Calculated defect formation energy and gap between filled and empty levels of point defects in crystals that contain silicon

The table lists the defect formation energy and gap between filled and empty levels of 8 point defects in crystals that contain silicon, calculated with PBE in VASP 6.6.1.

| crystal | crystal structure | defect | defect formation energy (eV) | gap between filled and empty levels (eV) |
|---|---|---|---|---|
| Si13Ge3 | Cm | H interstitial, cell of 33 atoms | 1.478 | 0.000 |
| Si2P2O | Cmc2_1 | P vacancy, cell of 29 atoms | 2.849 | 0.000 |
| Ti5SiN8 | I-4 | H interstitial, cell of 29 atoms | 0.190 | 0.000 |
| SiGe2Sn | P-4m2 | Si-on-Ge antisite, cell of 32 atoms | 0.126 | 0.000 |
| Mg2SiGeN4 | Pc | N vacancy (site 3 of 4), cell of 31 atoms | 3.979 | 0.310 |
| SiGe | C2/m | Ge-on-Si antisite (site 1 of 3), cell of 36 atoms | -0.027 | 0.530 |
| Si3GeSn2N8 | Imm2 | Si-on-Sn antisite, cell of 28 atoms | -3.415 | 1.494 |
| Mg4SiGeO8 | P3m1 | Ge-on-Mg antisite (site 1 of 2), cell of 28 atoms | 5.157 | 2.103 |

The table shows no clear relation between gap between filled and empty levels and defect formation energy.

The defects are neutral, and their energies refer to atoms exchanged with the pure elements.